For this exercise we calculated the ionisation energy, effective hole mass and electron affinity of 13 sheets that contain selenium with r2SCAN, using VASP, and collected the results in the table. Keep in mind that the geometries come from an r2SCAN+D3(BJ) relaxation carried out beforehand.

```json
[
  {"crystal": "Bi2Te2Se", "form": "single layer", "ionisation energy (eV)": 5.632, "hole mass (mₑ)": 0.3, "electron affinity (eV)": 4.47},
  {"crystal": "Sn2SeS3", "form": "2 layers", "ionisation energy (eV)": 6.583, "hole mass (mₑ)": 0.5, "electron affinity (eV)": 5.12},
  {"crystal": "Ga2SeS", "form": "2 layers", "ionisation energy (eV)": 5.914, "hole mass (mₑ)": 3.5, "electron affinity (eV)": 3.67},
  {"crystal": "Mo2TeSe2S", "form": "2 layers", "ionisation energy (eV)": 5.472, "hole mass (mₑ)": 1.8, "electron affinity (eV)": 4.13},
  {"crystal": "W2Se3S", "form": "single layer", "ionisation energy (eV)": 5.436, "hole mass (mₑ)": 0.4, "electron affinity (eV)": 3.70},
  {"crystal": "MoSe2", "form": "single layer", "ionisation energy (eV)": 5.549, "hole mass (mₑ)": 0.6, "electron affinity (eV)": 3.98},
  {"crystal": "Hf3SeS5", "form": "3 layers", "ionisation energy (eV)": 6.524, "hole mass (mₑ)": 0.3, "electron affinity (eV)": 5.11},
  {"crystal": "Sn3Se4S2", "form": "single layer", "ionisation energy (eV)": 6.424, "hole mass (mₑ)": 0.4, "electron affinity (eV)": 5.18},
  {"crystal": "ZrHf2Se2S4", "form": "single layer", "ionisation energy (eV)": 6.308, "hole mass (mₑ)": 0.2, "electron affinity (eV)": 5.07},
  {"crystal": "GaSe", "form": "3 layers", "ionisation energy (eV)": 5.225, "hole mass (mₑ)": 0.9, "electron affinity (eV)": 3.75},
  {"crystal": "BiSbTe2Se", "form": "2 layers", "ionisation energy (eV)": 5.110, "hole mass (mₑ)": 0.6, "electron affinity (eV)": 4.44},
  {"crystal": "WMoTeSe3", "form": "2 layers", "ionisation energy (eV)": 4.718, "hole mass (mₑ)": 1.1, "electron affinity (eV)": 3.66},
  {"crystal": "InSe", "form": "4 layers", "ionisation energy (eV)": 5.658, "hole mass (mₑ)": 0.9, "electron affinity (eV)": 3.99}
]
```

No crystal in the table exceeds Ga2SeS in effective hole mass (3.5 mₑ), and none falls below ZrHf2Se2S4 (0.2 mₑ). Compare the effective hole mass with the electron affinity: where the first is larger, the second is usually smaller. Compare Mo2TeSe2S with W2Se3S. Although Mo2TeSe2S has the larger effective hole mass of the two (1.8 mₑ against 0.4 mₑ), its electron affinity of 4.13 eV is larger than the 3.70 eV of W2Se3S.